Computed density, volume per atom and formation energy for a set of crystals of space group P-6m2

This step of the workflow collects the density, volume per atom and formation energy of 12 crystals of space group P-6m2, each calculated with PBE using GPAW.

```
crystal	density (g/cm³)	volume per atom (Å³)	formation energy (eV/atom)
KSr2AsCl2	3.06	32.6	-1.70
Ba2Zr2Te3Se3	5.54	32.3	-1.37
KGeAsCl2	2.84	30.2	-0.74
Ba2Ti2Te3Se3	5.54	29.7	-1.26
La2Be3AsP3	3.82	22.8	-0.66
Be3TlBi2P	7.18	22.5	0.15
In2Cu2AgAu	10.15	18.0	0.06
Al2Ga2Cu7	7.02	13.7	-0.12
MnFeNi2Ge2	8.29	12.5	-0.19
Mn6NiIr	10.68	11.3	-0.10
TaW5N6	15.73	10.4	-0.25
TaV5N6	7.89	9.1	-1.09
```

Looking at the volume per atom column, KSr2AsCl2 comes out on top with 32.6 Å³ and TaV5N6 at the bottom with 9.1 Å³. The density mostly runs against the volume per atom, so that a larger volume per atom tends to come with a lower density. TaV5N6 and In2Cu2AgAu are one counterexample. The volume per atom of In2Cu2AgAu (18.0 Å³) is larger than that of TaV5N6 (9.1 Å³), but the density of In2Cu2AgAu (10.15 g/cm³) is higher than that of TaV5N6 (7.89 g/cm³). Comparing In2Cu2AgAu with TaV5N6, the volume per atom alone would suggest a lower density for In2Cu2AgAu. Its atoms, however, are heavier on average, at 110.3 u compared with 43.3 u. As density equals mean atomic mass over volume per atom, this makes In2Cu2AgAu the denser crystal. Taken together, the 3 crystals in the table that contain arsenic have a mean volume per atom of 28.5 Å³. For the other crystals, the mean is 17.7 Å³.